### Minimum direct gaps, computed for crystals that contain lead

This table covers 9 crystals that contain lead. Their minimum direct gaps were calculated with r2SCAN using GPAW. The crystal structures had been relaxed with rev-vdW-DF2 before these calculations. Only the formula is needed for the mean atomic mass, which is therefore not a result of the calculations.

```
crystal           minimum direct gap (eV)  mean atomic mass (u)
PbIBr (R3m)                         2.790                   138
CdPb2Br6 (P3m1)                     2.757                   112
SnPbBr4 (P2/m)                      2.480                   108
ZnPbTe2 (P3m1)                      1.478                   132
PbTe (rock salt)                    1.038                   167
BePbSeS (P3m1)                      0.904                    82
PbSnS2 (P4mm)                       0.789                    98
SnPbSe2 (P4mm)                      0.596                   121
Pb2SeS (P4/nmm)                     0.567                   131
```

Of the crystals listed, PbIBr has the largest minimum direct gap, 2.790 eV, and Pb2SeS the smallest, 0.567 eV. No clear relation between minimum direct gap and mean atomic mass appears in this table. A mean minimum direct gap of 2.676 eV holds for the 3 crystals that contain bromine. For the remaining crystals it is 0.895 eV.